Density, minimum direct gap and volume per atom for a set of crystals of space group Cmcm that contain oxygen

Calculated values of the density, minimum direct gap and volume per atom follow for 6 crystals of space group Cmcm that contain oxygen. The method is PBEsol, and the program is VASP 6.6.1.

```
crystal  density (g/cm³)  minimum direct gap (eV)  volume per atom (Å³)
ZnSi2O5              4.4                    4.242                   9.6
ZnGe2O5              5.6                    1.718                  10.8
ZnSn2O5              6.0                    1.110                  13.2
NbCuO3               6.3                    0.183                  10.8
BaBiIO2              6.8                    3.149                  24.8
Hf2ZnO5              7.9                    3.990                  13.2
```

The volume per atom and the density tend to rise together. Compare ZnSn2O5 with NbCuO3: the volume per atom is 13.2 Å³ and 10.8 Å³, so ZnSn2O5 has the larger volume per atom. The density of ZnSn2O5 (6.0 g/cm³) is nevertheless lower than that of NbCuO3 (6.3 g/cm³).

The density follows from two quantities: the mean atomic mass (in u) and the volume per atom (in Å³). Their ratio, times 1.6605, gives the density in g/cm³. Highest value of density: Hf2ZnO5, 7.9 g/cm³. Lowest value: ZnSi2O5, 4.4 g/cm³.